### Worked example: formation energy, minimum direct gap and volume per atom of crystals of three elements

Using VASP 6.6.1 at the PBE level, we computed the formation energy, minimum direct gap and volume per atom of 13 crystals of three elements. The table collects these results. The mean atomic mass is included for comparison. It is taken from the formula and does not depend on the calculations.

```
crystal           formation energy (eV/atom)  mean atomic mass (u)  minimum direct gap (eV)  volume per atom (Å³)
GeSnO4 (Pmmm)                         -1.548                 42.56                     0.41                  11.3
CuAsSe2 (R3m)                         -0.034                 74.10                     0.73                  24.6
TaVO5 (Pmm2)                          -2.543                 44.56                     1.18                  13.3
AgBiSe2 (P3m1)                        -0.163                118.70                     1.21                  32.5
PbPSe3 (P2_1/c)                       -0.330                 95.02                     1.84                  27.4
K2SeBr6 (Fm-3m)                       -0.987                 70.73                     1.98                  33.9
Mg4Te3Se (P-43m)                      -0.958                 69.87                     2.08                  32.4
TiSi2N4 (I-42d)                       -1.041                 22.87                     2.10                  10.7
Li6MoO6 (R-3)                         -2.039                 17.97                     2.55                   9.9
Na2ICl (R-3m)                         -1.571                 52.08                     3.13                  28.8
LaYO3 (P2_1/m)                        -3.484                 55.16                     4.14                  15.2
Zr2HfO6 (C2)                          -3.240                 50.77                     4.66                  25.4
CaMgF4 (P4/mmm)                       -3.613                 23.40                     6.24                  12.2
```

Compare the formation energy with the minimum direct gap: where the first is higher, the second is usually smaller. Compare PbPSe3 with GeSnO4. Although PbPSe3 has the higher formation energy of the two (-0.330 eV/atom against -1.548 eV/atom), its minimum direct gap of 1.84 eV is larger than the 0.41 eV of GeSnO4. A second exception is Mg4Te3Se compared with TaVO5: the formation energy of Mg4Te3Se is higher (-0.958 eV/atom against -2.543 eV/atom), yet its minimum direct gap is larger (2.08 eV against 1.18 eV).